We have now completed MACE-MPA-0 calculations in MACE 0.3.16 for 14 crystals with the Heusler structure, and the table below gives the resulting elastic constant C11 and volume per atom for each of them.

| crystal | C11 (GPa) | volume per atom (Å³) |
|---|---|---|
| Ca2LiTl | 38 | 28.890 |
| CsLi2Sb | 58 | 27.747 |
| Li2LuMg | 45 | 22.244 |
| Li2TmIn | 73 | 19.712 |
| Li2CuSb | 38 | 16.003 |
| Ni2AuPb | 122 | 15.752 |
| MnInCu2 | 128 | 15.145 |
| MgInNi2 | 130 | 14.842 |
| LiTaRu2 | 300 | 14.378 |
| Ni2RuSn | 160 | 13.898 |
| MnW2Si | 191 | 13.711 |
| TiZn2Ni | 136 | 13.508 |
| Al2CuIr | 202 | 13.426 |
| LiCo2Sn | 136 | 13.232 |

In most cases, the crystals whose volume per atom is larger are those whose elastic constant C11 is lower. This tendency does not hold everywhere. LiTaRu2 has a larger volume per atom than LiCo2Sn (14.378 Å³ against 13.232 Å³), yet its elastic constant C11 of 300 GPa is higher than the 136 GPa of LiCo2Sn.